# Table of minimum direct gap and formation energy for crystals that contain nitrogen

The table lists 11 crystals that contain nitrogen. For each, it gives the minimum direct gap and formation energy. The values were calculated with mBEEF in VASP 6.6.1.

| crystal | minimum direct gap (eV) | formation energy (eV/atom) |
|---|---|---|
| AlIn3N4 (P-43m) | 0.887 | -0.3603 |
| ScIn3N4 (P-43m) | 1.430 | -0.4339 |
| ScGaIn2N4 (R3m) | 1.614 | -0.3985 |
| YScIn2N4 (R3m) | 1.781 | -0.8806 |
| ScAlIn2N4 (P2/m) | 1.817 | -0.6391 |
| ScAlIn2N4 (R3m) | 2.068 | -0.6657 |
| LuScIn2N4 (P2/m) | 2.455 | -0.8829 |
| YScIn2N4 (P2/m) | 2.518 | -0.8763 |
| Al4CN2O (I-42m) | 3.209 | -1.5378 |
| KN3 (R-3m) | 4.615 | -0.2193 |
| LiN3 (C2/m) | 4.674 | -0.1902 |

No clear pattern connected formation energy with minimum direct gap among these crystals. Of all the crystals, LiN3 reached the highest formation energy: -0.1902 eV/atom. Al4CN2O had the lowest formation energy: -1.5378 eV/atom.